**Crystals of space group P3m1, calculated minimum direct gaps**

For 8 crystals of space group P3m1, minimum direct gaps were calculated with HSEsol using the unnamed code. The results are listed below. Structural relaxation was done separately, with PBE+D3(BJ), before these runs. The mean atomic mass needs no calculation. It is fixed by the formula.

| crystal | minimum direct gap (eV) | mean atomic mass (u) |
|---|---|---|
| TiAsCl | 1.58 | 53 |
| In8Te2Se3S3 | 0.83 | 94 |
| Mo2TeS3 | 1.37 | 69 |
| Al8Te2Se3S3 | 2.00 | 50 |
| W2TeS3 | 1.52 | 99 |
| Ga8Te2Se3S3 | 1.24 | 72 |
| CeSO | 1.05 | 63 |
| SiGe3C4 | 2.10 | 37 |

Values of minimum direct gap range from 0.83 eV for In8Te2Se3S3 to 2.10 eV for SiGe3C4. Minimum direct gap and mean atomic mass tend to move in opposite directions: where minimum direct gap is larger, mean atomic mass is usually lower. Compare W2TeS3 and CeSO: W2TeS3 has the larger minimum direct gap (1.52 eV, 1.05 eV), yet its mean atomic mass of 99 u is higher than that of CeSO, 63 u.

Whether each of these crystals can actually be made is not settled by calculations of this kind. Some of them exist only on paper.